### Density of states near the Fermi level and distance to the site's neighbours for a set of point defects in crystals that contain nickel

The table covers 7 point defects in crystals that contain nickel. Each row gives density of states near the Fermi level and distance to the site's neighbours as calculated with r2SCAN, using the unnamed plane-wave code.

```
crystal  crystal structure                      defect  DOS within 0.4 eV of the Fermi level (states/eV per atom)  mean distance to neighbours (Å)
ZnBe6Ni               R-3m  Al-doped, cell of 32 atoms                                                        0.2                           2.5134
NiPdGe2             P2_1/m                      25% Ga                                                        0.3                           2.5860
NiSi2             fluorite  Zn-doped, cell of 24 atoms                                                        0.3                           2.4467
In3Ni2               P-3m1  Pt-doped, cell of 30 atoms                                                        0.3                           2.8185
AlNi             CsCl type  Pt-doped, cell of 32 atoms                                                        0.4                           2.5790
Ni3Si           Cu3Au type  Pd-doped, cell of 32 atoms                                                        0.6                           2.5175
Ni                     fcc  Hf-doped, cell of 27 atoms                                                        1.1                           2.5305
```

Of all the crystals here, Pt-doped In3Ni2 comes out with the largest distance to the site's neighbours (2.8185 Å), while Zn-doped NiSi2 has the smallest (2.4467 Å). Between the distance to the site's neighbours and the density of states near the Fermi level, this table shows no clear relation. Pd-doped Ni3Si has a density of states near the Fermi level of 0.6 states/eV per atom and Hf-doped Ni one of 1.1 states/eV per atom, although their distance to the site's neighbours is almost the same (2.5175 Å and 2.5305 Å).